Calculated Poisson's ratio, shear modulus, mean nearest-neighbour distance and Debye temperature for 17 crystals of space group P2/m. Method SevenNet-0, program SevenNet 0.13.0.

| crystal | Poisson's ratio | shear modulus (GPa) | mean nearest-neighbour distance (Å) | elastic Debye temperature (K) |
|---|---|---|---|---|
| TiTa7 | 0.47 | 10.14 | 2.84 | 106.3 |
| Ca4Li5Al3 | 0.30 | 12.21 | 3.03 | 319.9 |
| Mg2ZnCd3Se6 | 0.25 | 18.18 | 2.64 | 210.2 |
| Sn4TeSeS2 | 0.32 | 18.33 | 2.96 | 199.3 |
| Mg2ZnCd3S6 | 0.28 | 22.95 | 2.53 | 277.0 |
| Mn3ZnF8 | 0.35 | 26.70 | 2.12 | 366.8 |
| TaNb3Se8 | 0.19 | 35.50 | 2.58 | 269.5 |
| LaScO3 | 0.34 | 37.32 | 2.19 | 362.8 |
| Mn3Al6NiCu2 | 0.33 | 41.90 | 2.55 | 393.1 |
| Cu2AgPt | 0.37 | 42.88 | 2.68 | 256.8 |
| Co3Cu5 | 0.37 | 46.40 | 2.48 | 339.1 |
| MgCdB4C4 | 0.35 | 49.20 | 1.76 | 563.3 |
| Fe4Ni5Pt | 0.38 | 49.81 | 2.47 | 328.6 |
| FeNiPtIr | 0.40 | 56.01 | 2.62 | 268.7 |
| Cu5Pt3 | 0.36 | 58.34 | 2.61 | 288.4 |
| HfTiO | 0.35 | 75.42 | 2.19 | 388.0 |
| HfTiTa2N4 | 0.37 | 85.45 | 2.18 | 398.4 |

Range of mean nearest-neighbour distance: from 1.76 Å for MgCdB4C4 to 3.03 Å for Ca4Li5Al3. Crystals with a larger mean nearest-neighbour distance mostly have a lower Debye temperature. Counterexample: mean nearest-neighbour distance of Ca4Li5Al3 is larger than that of Mg2ZnCd3Se6 (3.03 Å, 2.64 Å), yet the Debye temperature of Ca4Li5Al3 is higher (319.9 K, 210.2 K).